Consider 7 crystals of two elements. For each of them, Young's modulus and c-axis Drude plasma energy were calculated with PBEsol, using the unnamed code, and the results are collected in the table.

| crystal | Young's modulus (GPa) | c-axis Drude plasma energy (eV) |
|---|---|---|
| ZnCu (NiAs type) | 131 | 9.33 |
| NbMo2 (P4/mmm) | 264 | 7.46 |
| TiCu (P4/mmm) | 78 | 5.69 |
| CuRh3 (P-6m2) | 278 | 5.38 |
| Ti2Zn (P6_3/mmc) | 130 | 4.50 |
| TiGa (P4/mmm) | 191 | 4.35 |
| In3Ir2 (P-3m1) | 145 | 4.22 |

For this set, knowing Young's modulus tells us little about c-axis Drude plasma energy. Averaged over the 3 crystals that contain titanium, the Young's modulus comes to 133 GPa, compared with 204 GPa for the rest. At the top of the range stands CuRh3, with a Young's modulus of 278 GPa. At the bottom stands TiCu, with 78 GPa.